The table below lists the elastic constant C12 and elastic constant C13 of 9 crystals of three elements, as calculated with PBEsol in the unnamed plane-wave code.

<table>
<tr><th>crystal</th><th>C12 (GPa)</th><th>C13 (GPa)</th></tr>
<tr><td>Rb2PdC2 (P-3m1)</td><td>17</td><td>10.2</td></tr>
<tr><td>GaBP2 (P-4m2)</td><td>36</td><td>73.2</td></tr>
<tr><td>TaAl10W (P312)</td><td>64</td><td>63.4</td></tr>
<tr><td>Cd2SeO (P-4m2)</td><td>76</td><td>63.6</td></tr>
<tr><td>Ti2Si3C5 (P3m1)</td><td>110</td><td>115.6</td></tr>
<tr><td>Ta2AgSb3 (P-4m2)</td><td>121</td><td>86.1</td></tr>
<tr><td>AlCu2Mo (P4/mmm)</td><td>132</td><td>158.7</td></tr>
<tr><td>Ti2IrSi2 (P4/mbm)</td><td>153</td><td>108.9</td></tr>
<tr><td>Al2Ni3Cu (P4/mmm)</td><td>187</td><td>170.0</td></tr>
</table>

Within this set, the highest elastic constant C12 belongs to Al2Ni3Cu (187 GPa), while the lowest elastic constant C12 is found for Rb2PdC2 (17 GPa). In general, the elastic constant C12 increases with the elastic constant C13, although the correspondence is not strict. One departure concerns GaBP2 and TaAl10W. With an elastic constant C13 of 73.2 GPa, GaBP2 exceeds TaAl10W (63.4 GPa), while its elastic constant C12, at 36 GPa, is lower than that of TaAl10W, at 64 GPa.